The following table contains the substitution energy, change in volume per atom and distance to the site's neighbours of 9 point defects in crystals that contain germanium. All values are calculated, using r2SCAN in the unnamed code.

| crystal | crystal structure | defect | substitution energy (eV) | change in volume (%) | mean distance to neighbours (Å) |
|---|---|---|---|---|---|
| In2Ge2O7 | Fd-3m | Te-doped, cell of 44 atoms | 8.11 | 6.601 | 2.44 |
| Ti2SiGe | Pmmm | Ga-doped, cell of 32 atoms | 0.07 | 0.174 | 2.80 |
| Ni8Ge | I4/mmm | Cu-doped, cell of 27 atoms | 0.24 | 0.318 | 2.49 |
| CdGeAs2 | I-42d | Ga-doped, cell of 32 atoms | -0.11 | -0.061 | 2.45 |
| Si2Ge3Sn5 | R3m | Al-doped, cell of 30 atoms | -0.02 | -1.503 | 2.63 |
| SiGeSnN4 | Pm | In-doped, cell of 28 atoms | 1.56 | -0.052 | 2.06 |
| Cu2GeS3 | Imm2 | Sb-doped, cell of 30 atoms | 2.07 | 2.852 | 2.51 |
| Ta2NbGe6 | C222 | W-doped, cell of 36 atoms | 1.18 | -0.496 | 2.77 |
| BaMg2Ge2 | I4/mmm | Li-doped, cell of 25 atoms | -0.12 | -0.533 | 2.79 |

On the whole, the substitution energy is higher where the change in volume per atom is larger, though the tendency is not strict. Ga-doped Ti2SiGe and W-doped Ta2NbGe6 run against this tendency. Ga-doped Ti2SiGe has the larger change in volume per atom of the two (0.174 % against -0.496 %), yet its substitution energy is lower (0.07 eV against 1.18 eV). Of the crystals in the table, Te-doped In2Ge2O7 has the highest substitution energy (8.11 eV) and Li-doped BaMg2Ge2 the lowest (-0.12 eV).

Only neutral defects are considered, and the pure elements serve as the reservoir for the atoms exchanged.